## Crystals that contain copper: band gaps

We calculate the band gaps of 9 crystals that contain copper. We use r2SCAN+rVV10 and run the calculations in the unnamed code. The table below shows the results. The mean atomic mass is not a calculated result. It follows from the formula alone.

| crystal | structure | band gap (eV) | mean atomic mass (u) |
|---|---|---|---|
| CuI | R-3m | 0.07 | 95.22 |
| CuI | Cmcm | 1.31 | 95.22 |
| YCu | CsCl type | 0.00 | 76.23 |
| Cu2ZnSnS4 | I-42m | 0.34 | 54.93 |
| YCuCl4 | I-4 | 2.18 | 49.04 |
| CuCl2 | C2/m | 0.69 | 44.82 |
| Al2Cu | I4/mcm | 0.00 | 39.17 |
| Al2Cu | P4/mmm | 0.00 | 39.17 |
| YCuF4 | I-4 | 1.75 | 38.07 |

Group the crystals. Those that contain yttrium (3 of them) average 1.31 eV in band gap. The remaining ones average 0.40 eV. The band gap neither rises nor falls in any clear way with the mean atomic mass here.